Calculated values of Young's modulus and minimum direct gap follow for 17 crystals that contain indium. Method: PBEsol. Program: the unnamed code. The column of mean atomic mass needs no calculation, only the formula.

| crystal | Young's modulus (GPa) | minimum direct gap (eV) | mean atomic mass (u) |
|---|---|---|---|
| InCl (Cmcm) | 22.59 | 1.047 | 75.13 |
| InI (Cmcm) | 28.49 | 0.949 | 120.86 |
| CsInS2 (I4/mcm) | 32.71 | 2.124 | 77.96 |
| MgGaInS4 (R3m) | 42.90 | 1.187 | 48.16 |
| AlIn2Sb3 (Imm2) | 59.92 | 0.206 | 103.65 |
| AlIn2Sb3 (C222_1) | 59.98 | 0.236 | 103.65 |
| GaIn3As2P2 (P-4m2) | 82.07 | 0.171 | 78.25 |
| YInF6 (P4/mmm) | 84.92 | 4.878 | 39.71 |
| AlGaInAs3 (P3m1) | 89.05 | 0.169 | 72.72 |
| GaIn2P3 (Imm2) | 96.07 | 0.807 | 65.38 |
| La2GaInO6 (R3) | 97.30 | 3.747 | 55.84 |
| Al3GaInP5 (R3m) | 110.80 | 1.290 | 42.04 |
| Ga5InP6 (Cm) | 121.10 | 1.347 | 54.11 |
| ScInN2 (Pmn2_1) | 124.35 | 1.602 | 46.95 |
| MgGaInO4 (R3m) | 162.51 | 2.210 | 38.98 |
| In2O3 (R-3c) | 167.96 | 1.166 | 55.53 |
| YSc4InN6 (Cm) | 322.06 | 0.967 | 38.97 |

The lowest Young's modulus is that of InCl, 22.59 GPa. The highest is that of YSc4InN6, 322.06 GPa. A higher mean atomic mass tends to go with a lower Young's modulus, though not in every case. Not every pair follows the tendency. AlGaInAs3 has a higher mean atomic mass than MgGaInS4 (72.72 u and 48.16 u), but its Young's modulus is higher (89.05 GPa and 42.90 GPa). In2O3 is another exception. It has the higher mean atomic mass (55.53 u against 39.71 u for YInF6), yet its Young's modulus is higher, at 167.96 GPa against 84.92 GPa. For YInF6 and YSc4InN6 the mean atomic mass is nearly equal, 39.71 u against 38.97 u, whilst the Young's modulus is 84.92 GPa against 322.06 GPa.